**Crystals that contain zirconium compared by minimum direct gap and formation energy**

For 17 crystals that contain zirconium, we calculated minimum direct gap and formation energy with PBEsol, using GPAW 26.7.0. The results are given in the following table.

```
crystal     structure  minimum direct gap (eV)  formation energy (eV/atom)
Zr2Si3C5         P3m1                      0.8                       −0.05
ZrGe2N4           R3m                      1.0                       −0.46
Zr3HfS8         I-42m                      1.0                       −1.42
ZrGe2SnO6       Fm-3m                      1.6                       −1.62
BaZrS3           Pnma                      0.9                       −1.90
ZrTiGe2O8        Pmm2                      2.1                       −2.33
ZrHfC2O8        I-4m2                      4.6                       −2.39
ZrHfSn2O6         R3m                      2.7                       −2.55
BaZrSeO2       P4/mmm                      1.9                       −2.55
ScZr2TlO6        Amm2                      3.5                       −2.80
SrZr2SnO6        Pmm2                      3.0                       −2.94
BaZrHfPbO6       Pmmm                      3.6                       −2.95
Ca2ZrHfO6      P4/mmm                      3.7                       −3.23
Zr2TiO6          Immm                      1.8                       −3.27
SrZrO3           Cmcm                      3.6                       −3.39
Zr3HfO8          C2/m                      3.6                       −3.49
Zr3HfO8          Pmm2                      4.2                       −3.53
```

The formation energy and the minimum direct gap tend to move in opposite directions: a higher formation energy usually comes with a smaller minimum direct gap. Not every pair follows the rule. For ZrHfC2O8 the formation energy is −2.39 eV/atom and for Zr2TiO6 it is −3.27 eV/atom, yet the minimum direct gap of ZrHfC2O8 (4.6 eV) is larger than that of Zr2TiO6 (1.8 eV). Crystals that contain oxygen, of which there are 13, show a mean formation energy of −2.85 eV/atom, while the other crystals average −0.96 eV/atom.